# Effective hole mass and elastic constant C13 of crystals that contain gallium

The table lists effective hole mass and elastic constant C13 for 9 crystals that contain gallium, calculated with LDA in CP2K.

| crystal | hole mass (mₑ) | C13 (GPa) |
|---|---|---|
| AlGaCdTe4 (I-4) | 0.244 | 29 |
| Zn2GaAgS4 (I-42m) | 0.435 | 71 |
| Al2GaP3 (I-4m2) | 0.292 | 65 |
| GaB3P2N2 (P-6m2) | 0.182 | 4 |
| AlGaIn2O6 (P-6m2) | 1.835 | 146 |
| GaAlN2 (R3m) | 0.519 | 37 |
| AlGa2As2P (P3m1) | 0.144 | 38 |
| GaInSe2 (P-3m1) | 0.115 | 12 |
| AlGa2P3 (I-4m2) | 0.246 | 65 |

The highest elastic constant C13 in the table belongs to AlGaIn2O6 (146 GPa), the lowest to GaB3P2N2 (4 GPa). As a rule, though not without exceptions, the elastic constant C13 is higher for crystals whose effective hole mass is larger. The comparison of GaAlN2 with AlGa2P3 runs against the tendency: the effective hole mass of GaAlN2 is larger (0.519 mₑ against 0.246 mₑ), whereas its elastic constant C13 is lower (37 GPa against 65 GPa). Likewise, AlGaCdTe4 has the larger effective hole mass when set against AlGa2As2P, at 0.244 mₑ versus 0.144 mₑ, while its elastic constant C13, at 29 GPa, is lower than the 38 GPa of AlGa2As2P.